**Change in volume per atom and distance to the site's neighbours of point defects in crystals that contain platinum**

Below are the change in volume per atom and distance to the site's neighbours of 15 point defects in crystals that contain platinum. The calculations used SevenNet-0 as implemented in SevenNet 0.13.0.

| crystal | crystal structure | defect | change in volume (%) | mean distance to neighbours (Å) |
|---|---|---|---|---|
| Fe2Pd3Pt3 | P4mm | 12.5% Cu | 0.02 | 2.77 |
| Al6NiAg2Pt | Cm | 5.56% Si | 0.51 | 2.99 |
| CaPt2 | cubic Laves | 25% Au | 3.44 | 2.78 |
| LaPt2Si2 | P4/nmm | 12.5% Pd | 0.04 | 2.54 |
| Hg4Pt | Im-3m | 12.5% Mg | -1.68 | 2.65 |
| La2AuPt | Amm2 | 12.5% Sr | 0.46 | 3.25 |
| AgPt | R-3m | 25% Li | -3.24 | 2.83 |
| PtSn | NiAs type | Ni-doped, cell of 32 atoms | -0.89 | 2.71 |
| BaPtP | P2_13 | 25% K | -1.24 | 3.71 |
| Cu2Pt | P-3m1 | Fe-doped, cell of 27 atoms | -1.40 | 2.65 |
| CaPtB2O6 | R-3 | 12.5% Si | 0.78 | 1.69 |
| Fe2Ni2PdPt3 | Cmmm | 12.5% Co | -0.15 | 2.68 |
| MgPt5P | P4/mmm | C-doped, cell of 28 atoms | -0.76 | 2.45 |
| Co2Pt | CdI2 type | 11.1% Cu | -1.16 | 2.62 |
| CoPtSi4 | P4/mmm | Fe-doped, cell of 24 atoms | 0.13 | 2.35 |

Of all entries, BaPtP with 25% K has the largest distance to the site's neighbours (3.71 Å) and CaPtB2O6 with 12.5% Si the smallest distance to the site's neighbours (1.69 Å). No clear trend links the distance to the site's neighbours to the change in volume per atom across these crystals. Similar distances to the site's neighbours do not guarantee similar changes in volume per atom: Fe2Pd3Pt3 with 12.5% Cu has 2.77 Å and 0.02 %, CaPt2 with 25% Au has 2.78 Å and 3.44 %.